I calculated the density, formation energy and volume per atom of 9 crystals of three elements with PET-OMAD-S+D3(BJ), using UPET, and collect the results in the table below. The mean atomic mass is given for reference and comes from the chemical formula, not from any calculation.

```
crystal   structure  density (g/cm³)  formation energy (eV/atom)  mean atomic mass (u)  volume per atom (Å³)
Bi4Te3S3       C2/m              7.7                       -0.32                 131.5                 28.53
NaMgP        P6_3mc              1.9                       -0.42                  26.1                 23.19
AlB3As4       P-43m              4.8                        0.10                  44.9                 15.51
CuSbS2         Pnma              5.4                       -0.37                  62.4                 19.11
K2IBr          C2/m              3.3                       -1.87                  71.2                 36.22
AlIn2As3       C222              5.2                       -0.20                  80.2                 25.51
Al3As2N        P3m1              3.8                       -0.39                  40.8                 17.82
Cd4Te3Se       Pmm2              6.0                       -0.32                 113.9                 31.44
Sc3InN4        C2/m              5.7                       -1.64                  38.2                 11.21
```

Crystals with a higher mean atomic mass tend to have a larger volume per atom as well, although the trend is not strict. I find a departure from this tendency in AlB3As4 and NaMgP. The mean atomic mass is 44.9 u for AlB3As4 and 26.1 u for NaMgP, so it is higher for AlB3As4, yet the volume per atom of AlB3As4, 15.51 Å³, is smaller than the 23.19 Å³ of NaMgP. A further exception is found for Bi4Te3S3 and K2IBr: Bi4Te3S3 has the higher mean atomic mass (131.5 u against 71.2 u), yet its volume per atom of 28.53 Å³ is smaller than the 36.22 Å³ of K2IBr. The calculated volume per atom is smallest for Sc3InN4, with 11.21 Å³, and largest for K2IBr, with 36.22 Å³.